## The distance to the site's neighbours and change in volume per atom of point defects in crystals that contain nitrogen

For this exercise, the distance to the site's neighbours and change in volume per atom of 15 point defects in crystals that contain nitrogen were calculated with PET-OMat-S, using UPET, and collected in the table below.

```
crystal,crystal structure,defect,mean distance to neighbours (Å),change in volume (%)
Sc3GaN4,P4/mmm,25% Si,2.85,23.30
Hf2Ti3N5,Immm,20% Se,2.72,18.22
HfTiBN,R3m,25% Se,2.49,6.40
B5As2N3,R3m,25% Sn,2.72,4.22
AlCuNCl,P3m1,11.1% Zn,2.00,1.69
Zn2PN3,Cmc2_1,6.25% Hg,2.28,1.65
Al6Ga2P3N5,R3m,"Ge-doped, cell of 48 atoms",2.37,0.25
Sc2InN3,P-3m1,4.17% O,2.38,0.10
WN,wurtzite,12.5% Ti,2.04,-0.24
CrMo3N4,P-6m2,"Mn-doped, cell of 32 atoms",2.17,-0.91
Al3In2N5,R-3m,"Ti-doped, cell of 40 atoms",2.18,-1.39
In6PN5,Cm,"Ga-doped, cell of 36 atoms",2.11,-1.50
Li3N,P6/mmm,"Ni-doped, cell of 32 atoms",2.13,-1.72
Al5InN6,Cm,"B-doped, cell of 24 atoms",1.72,-3.63
HfN,rock salt,25% Li,2.23,-4.72
```

Reading down the column, we found the largest change in volume per atom for Sc3GaN4 with 25% Si (23.30 %) and the smallest change in volume per atom for HfN with 25% Li (-4.72 %). Crystals with a larger distance to the site's neighbours mostly had a larger change in volume per atom as well, though the tendency was not strict. For HfN with 25% Li compared with AlCuNCl with 11.1% Zn, the tendency was reversed. The distance to the site's neighbours was 2.23 Å against 2.00 Å, while the change in volume per atom was -4.72 % against 1.69 %, so HfN with 25% Li had the larger distance to the site's neighbours and still the smaller change in volume per atom.